## Properties of crystals of space group Cmmm: density, volume per atom and minimum optical phonon frequency

Calculations with CHGNet 0.3.0 in the chgnet package supplied the density, volume per atom and minimum optical phonon frequency shown below for 11 crystals of space group Cmmm. The mean atomic mass requires no calculation beyond the formula itself.

| crystal | mean atomic mass (u) | density (g/cm³) | volume per atom (Å³) | min. optical phonon at Γ (cm⁻¹) |
|---|---|---|---|---|
| ZrSiO4 | 30.6 | 4.8 | 10.54 | 173 |
| SrCu2O3 | 43.8 | 5.4 | 13.52 | -33 |
| HfTi2TaO8 | 48.6 | 7.0 | 11.61 | -42 |
| Re2MoO9 | 51.0 | 5.6 | 15.10 | -50 |
| IrRuO4 | 59.5 | 9.1 | 10.86 | -71 |
| SrCd2O3 | 60.1 | 5.9 | 16.82 | -242 |
| Ta2O5 | 63.1 | 7.4 | 14.14 | -52 |
| TaSO | 76.3 | 8.2 | 15.41 | -69 |
| SnPb3S4 | 108.6 | 6.8 | 26.62 | 26 |
| TiTa | 114.4 | 10.8 | 17.64 | 61 |
| WMo | 139.9 | 14.4 | 16.08 | 80 |

The mean atomic mass and the minimum optical phonon frequency show no clear relation in this table.

Negative entries in the phonon table should be read as imaginary frequencies. Where one occurs, the structure is not stable in the form given.